Exercise: mean nearest-neighbour distance and density for a set of crystals that contain oxygen

The values in the table were not taken from experiment but calculated with PET-MAD-S 1.6 in UPET: they gave the mean nearest-neighbour distance and density of 12 crystals that contain oxygen. Only the mean atomic mass was independent of the calculations, being fixed by the formula of each crystal.

| crystal | mean nearest-neighbour distance (Å) | density (g/cm³) | mean atomic mass (u) |
|---|---|---|---|
| Na6BrClO2 (Fm-3m) | 2.4359 | 2.60 | 28.5 |
| Li3VO4 (Pmn2_1) | 1.8014 | 2.69 | 17.0 |
| Ti2CO2 (I-4m2) | 1.8762 | 3.67 | 27.9 |
| KLiNb2O6 (C2) | 2.0247 | 3.94 | 32.8 |
| Ti2SiGeO8 (Immm) | 1.8376 | 4.74 | 27.0 |
| Ti3SnO8 (Immm) | 1.9618 | 4.98 | 32.5 |
| SrTiO3 (R3m) | 2.0675 | 5.10 | 36.7 |
| InHgO2 (P6_3/mmc) | 2.2139 | 9.16 | 86.9 |
| ZrHfTaO6 (P3m1) | 2.1539 | 9.48 | 60.7 |
| BiO2 (fluorite) | 2.3648 | 9.83 | 80.3 |
| GaInAu2O4 (C2/m) | 2.0398 | 9.98 | 80.3 |
| W4BO (I-4m2) | 2.1714 | 16.85 | 127.0 |

When the crystals were compared by mean atomic mass and by density, a higher mean atomic mass was mostly matched by a higher density. Comparing Na6BrClO2 with Ti2SiGeO8 gave a counterexample. The mean atomic mass of Na6BrClO2, 28.5 u, was higher than that of Ti2SiGeO8, 27.0 u, whereas its density, 2.60 g/cm³, was lower than the 4.74 g/cm³ found for Ti2SiGeO8.

Despite having the heavier atoms, Na6BrClO2 was the less dense crystal. Its volume per atom was 18.21 Å³, while that of Ti2SiGeO8 was 9.47 Å³. Density is the mean atomic mass divided by the volume per atom, and here the volume ratio exceeded the mass ratio. Of all entries, W4BO had the highest density (16.85 g/cm³) and Na6BrClO2 the lowest density (2.60 g/cm³).